Calculated density of states near the Fermi level, Fermi velocity and formation energy of crystals with the zinc-blende structure

This table contains density of states near the Fermi level, Fermi velocity and formation energy of 9 crystals with the zinc-blende structure. The values come from r2SCAN calculations run in VASP 6.6.1.

| crystal | DOS within 0.2 eV of the Fermi level (states/eV per atom) | mean Fermi velocity (×10⁵ m/s) | formation energy (eV/atom) |
|---|---|---|---|
| SnSb | 0.99 | 4.6 | 0.2397 |
| LiO | 1.86 | 1.7 | -0.7729 |
| PtS | 0.86 | 6.3 | -0.0271 |
| YSe | 0.54 | 5.6 | -1.6068 |
| PtSb | 0.66 | 8.4 | -0.1777 |
| AsTe | 0.70 | 7.0 | 0.5081 |
| ZnN | 0.75 | 4.7 | 0.4923 |
| WN | 0.88 | 5.0 | 0.1608 |
| PdGe | 0.45 | 9.5 | 0.0365 |

Within this set, density of states near the Fermi level does not follow formation energy in any clear way.